**Calculated ionisation energy, minimum direct gap and electron affinity for films that contain aluminium**

Below you'll find ionisation energy, minimum direct gap and electron affinity for 10 films that contain aluminium. These are calculated values. I used GPAW 26.7.0 with HSE06@PBE. Before these runs, the structures were relaxed with a different method, PBEsol.

```
crystal               crystal structure                    film  ionisation energy (eV)  minimum direct gap (eV)  electron affinity (eV)
Y2AlInN4(11-20)                    P3m1                   7.2 Å                   4.546                      2.2                     2.3
Al3In3SbAs3P2(10-10)               P31m                  18.6 Å                   5.272                      1.7                     3.6
AlInAs2(11-20)                      R3m                  10.4 Å                   5.441                      1.7                     4.0
Al2Ga4SbAsP4(11-20)                   –  8 Å, As at the surface                   5.520                      1.9                     3.9
Al2GaAs3(11-20)                    P3m1                   8.0 Å                   5.632                      2.1                     3.9
AlGaIn2P4(010)                       Cm                  10.0 Å                   5.784                      2.4                     3.7
AlInAsP(11-20)                     P3m1                   4.1 Å                   6.027                      2.7                     3.4
Al4GaP5(100)                        I-4                   4.3 Å                   6.191                      1.3                     4.9
AlH3(100)                          Pnnm                   8.1 Å                   6.224                      4.2                     2.5
AlGa2N3(11-20)                     P3m1                   9.5 Å                   6.606                      3.2                     3.4
```

Crystals with a larger electron affinity mostly have a smaller minimum direct gap. It's a tendency, not a rule. It doesn't hold for every pair. Al2GaAs3(11-20) has an electron affinity of 3.9 eV and Al3In3SbAs3P2(10-10) one of 3.6 eV. Still, the minimum direct gap of Al2GaAs3(11-20) (2.1 eV) is larger than that of Al3In3SbAs3P2(10-10) (1.7 eV). AlGa2N3(11-20) does not follow the tendency either, compared with Y2AlInN4(11-20). Its electron affinity is larger, at 3.4 eV against 2.3 eV. Its minimum direct gap is larger, though, at 3.2 eV against 2.2 eV. I split the table. The 5 crystals that contain gallium average 4.0 eV in electron affinity. The remaining ones average 3.2 eV. Y2AlInN4(11-20) has the smallest electron affinity here, 2.3 eV. At the other end is Al4GaP5(100), with 4.9 eV.